# Computed maximum gap near the Fermi level and distance to the site's neighbours for point defects in crystals that contain zinc

The values below are calculated with HSE06 in the unnamed plane-wave code and cover the maximum gap near the Fermi level and distance to the site's neighbours of 9 point defects in crystals that contain zinc.

```
crystal,crystal structure,defect,max. gap near the Fermi level (eV),mean distance to neighbours (Å)
Zn2PN3,Cmc2_1,8.33% Sb,3.72,1.94
ZnSnP2,I-42d,5% Br,1.03,2.83
ZnTe,zinc blende,6.25% Ga,1.62,2.79
ZnGa2S4,P-42m,"As-doped, cell of 28 atoms",1.55,2.42
Ba3ZnN2O,P4/mmm,"P-doped, cell of 28 atoms",1.64,2.13
ZnS,P6_3mc,"Ir-doped, cell of 48 atoms",1.54,2.37
ZnWO4,P2/c,"Ag-doped, cell of 24 atoms",1.81,2.24
ZnAl2O4,spinel,25% Se,3.32,2.14
Cu2ZnSnSe4,I-42m,"Bi-doped, cell of 40 atoms",0.53,2.81
```

Crystals with a larger maximum gap near the Fermi level tend to have a smaller distance to the site's neighbours, although the trend is not strict. ZnTe with 6.25% Ga departs from this trend: its maximum gap near the Fermi level is larger than that of Ir-doped ZnS (1.62 eV against 1.54 eV), yet its distance to the site's neighbours is larger (2.79 Å against 2.37 Å).